Calculations with SevenNet-0 in SevenNet supplied the elastic constant C44 and longitudinal speed of sound of the 16 crystals of space group R3m that contain antimony shown in the table.

| crystal | C44 (GPa) | longitudinal speed of sound (km/s) |
|---|---|---|
| In7Au4Sb | 5.08 | 2.4 |
| In7Cu4Sb | 10.21 | 3.1 |
| In4CdSb4S | 10.83 | 3.2 |
| AlGa2InSb4 | 13.67 | 3.5 |
| In5SbAs2P2 | 13.44 | 3.5 |
| SrZrNi2Sb2 | 24.22 | 3.9 |
| Al2Ga5Sb4P3 | 11.82 | 3.9 |
| Ga5SbP2N2 | 13.62 | 4.1 |
| Al2In2SbAs3 | 18.57 | 4.1 |
| Al2Ga5SbAs6 | 20.38 | 4.3 |
| Ga5SbAs2P2 | 21.28 | 4.4 |
| Ti2FeCoSb2 | 41.22 | 4.8 |
| Al4SbAs2P | 20.57 | 5.3 |
| Al7Sb2As2P3 | 19.29 | 5.5 |
| Al5SbAs2P2 | 26.85 | 5.8 |
| Al7Sb2P5 | 22.80 | 6.0 |

Ti2FeCoSb2 shows the highest elastic constant C44 in the table (41.22 GPa), while In7Au4Sb shows the lowest elastic constant C44 (5.08 GPa). In most pairs of crystals, the one whose elastic constant C44 is higher also has the higher longitudinal speed of sound. Take SrZrNi2Sb2 and Al7Sb2As2P3. The elastic constant C44 of SrZrNi2Sb2 is higher, 24.22 GPa against 19.29 GPa, but its longitudinal speed of sound, 3.9 km/s, is lower than that of Al7Sb2As2P3, 5.5 km/s.